Calculations with PBEsol in VASP were carried out for 12 crystals of space group R-3m, and the resulting volume per atom, elastic constant C12 and Poisson's ratio are collected in the table.

```
crystal,volume per atom (Å³),C12 (GPa),Poisson's ratio
MgSnN2,11.216,93,0.2062
KYS2,25.055,26,0.2365
KYSe2,28.148,21,0.2380
NaScSe2,22.471,27,0.2381
CaPbSe2,27.129,27,0.2600
SrMgS2,21.740,42,0.2612
CsBiSe2,33.114,17,0.2688
Lu2C,20.013,53,0.2715
KGaO2,12.105,100,0.2792
Ni3Pb2S2,17.190,58,0.3212
ZrTiO4,9.987,167,0.3303
GaInCu2O4,12.301,87,0.3645
```

Where a crystal has a higher elastic constant C12 than another, its volume per atom is in most cases smaller. A counterexample is given by CaPbSe2 and KYS2. Although CaPbSe2 has the higher elastic constant C12 (27 GPa against 26 GPa), a larger volume per atom is obtained for it (27.129 Å³ against 25.055 Å³). Of all entries, CsBiSe2 has the largest volume per atom, at 33.114 Å³, while ZrTiO4 has the smallest volume per atom, at 9.987 Å³.